Calculated band gaps of crystals that contain cadmium

For 10 crystals that contain cadmium, the band gaps were calculated with LDA (VWN), using FLEUR MaX-R8.1. The table collects the results. Before these calculations, all structures were relaxed with a different method, HSE06. The mean atomic mass in the table follows from the formula alone and needs no calculation.

| crystal | mean atomic mass (u) | band gap (eV) |
|---|---|---|
| LiAlCd2Se4 (I-42m) | 71.8 | 1.44 |
| CdSiP2 (I-42d) | 50.6 | 1.26 |
| Cd2SiGeP4 (I-4) | 56.2 | 1.18 |
| CdS (zinc blende) | 72.2 | 0.81 |
| AlCd2AgSe4 (I-42m) | 84.4 | 0.56 |
| CdPb2SeS2 (P-3m1) | 111.7 | 0.53 |
| Cd2SnO4 (Pbam) | 58.2 | 0.51 |
| CdTe (zinc blende) | 120.0 | 0.40 |
| CdSe (wurtzite) | 95.7 | 0.32 |
| CdHgS2 (R3m) | 94.3 | 0.00 |

In general, the band gap is smaller where the mean atomic mass is higher, though not in every case. LiAlCd2Se4 and Cd2SiGeP4 go against the tendency. With 71.8 u against 56.2 u, the mean atomic mass of LiAlCd2Se4 is higher, while its band gap, 1.44 eV, is larger than that of Cd2SiGeP4, 1.18 eV. LiAlCd2Se4 has the largest band gap in the table, 1.44 eV, and CdHgS2 has the smallest, at 0.00 eV.